The table lists elastic constant C11, bulk modulus and formation energy for 11 crystals that contain oxygen, calculated with SevenNet-l3i5 in SevenNet.

<table>
<tr><th>crystal</th><th>C11 (GPa)</th><th>bulk modulus (GPa)</th><th>formation energy (eV/atom)</th></tr>
<tr><td>La2LuScO6 (P-6m2)</td><td>204.37</td><td>130</td><td>−3.5136</td></tr>
<tr><td>GeO2 (P3_221)</td><td>59.67</td><td>39</td><td>−1.6145</td></tr>
<tr><td>Zn2Ga2O5 (P6_3/mmc)</td><td>222.38</td><td>161</td><td>−1.6293</td></tr>
<tr><td>CaZrTi2O6 (Fm-3m)</td><td>348.30</td><td>180</td><td>−2.6946</td></tr>
<tr><td>ZnBi2O6 (P4_2/mnm)</td><td>130.77</td><td>112</td><td>−0.9217</td></tr>
<tr><td>Ba2TiTaO6 (P4/mmm)</td><td>297.69</td><td>153</td><td>−3.0126</td></tr>
<tr><td>ScGa3Cu4O8 (P-3m1)</td><td>200.99</td><td>151</td><td>−1.5753</td></tr>
<tr><td>CdSbO3 (R3)</td><td>173.35</td><td>103</td><td>−1.2101</td></tr>
<tr><td>TaNbO4F2 (P4/mmm)</td><td>338.68</td><td>171</td><td>−2.7642</td></tr>
<tr><td>NaO3 (I4/mcm)</td><td>68.61</td><td>33</td><td>−0.5637</td></tr>
<tr><td>BaSrTiSnO6 (I-4)</td><td>264.72</td><td>151</td><td>−2.6516</td></tr>
</table>

The highest elastic constant C11 belongs to CaZrTi2O6 (348.30 GPa), the lowest to GeO2 (59.67 GPa). As elastic constant C11 rises, bulk modulus mostly rises too.

Compare La2LuScO6 with ScGa3Cu4O8. With 204.37 GPa, La2LuScO6 has the higher elastic constant C11 (against 200.99 GPa), yet its bulk modulus of 130 GPa is lower than the 151 GPa of ScGa3Cu4O8. The 3 entries that contain titanium average 303.57 GPa in elastic constant C11, against 174.85 GPa for all other entries.